# Computed effective hole mass, minimum direct gap and effective electron mass for crystals that contain gallium

The table gives the effective hole mass, minimum direct gap and effective electron mass calculated for 7 crystals that contain gallium. The calculations were performed with CP2K at the PBE level. The structures used here were obtained from a preceding relaxation with PBEsol.

```
crystal             hole mass (mₑ)  minimum direct gap (eV)  electron mass (mₑ)
Al2Ga3Sb4As (Imm2)           0.078                      0.3                0.04
Al4GaInSb6 (P3m1)            0.153                      0.3                0.06
GaBP2 (P-4m2)                0.242                      0.7                0.25
AlGa4N5 (I-4)                0.431                      2.2                0.20
Y3Sc2GaN6 (P3m1)             0.557                      0.9                0.25
Y2Sc2GaN5 (R3m)              0.602                      1.1                0.28
GaAl3N4 (Cm)                 0.664                      3.6                0.28
```

A mean minimum direct gap of 2.0 eV is obtained for the 4 crystals that contain nitrogen, and one of 0.4 eV for the remaining crystals. A larger minimum direct gap is generally accompanied by a larger effective hole mass, although the trend is not strict. This tendency does not hold for AlGa4N5 and Y3Sc2GaN6. Although AlGa4N5 has the larger minimum direct gap of the two (2.2 eV against 0.9 eV), its effective hole mass, 0.431 mₑ, is smaller than that of Y3Sc2GaN6, 0.557 mₑ.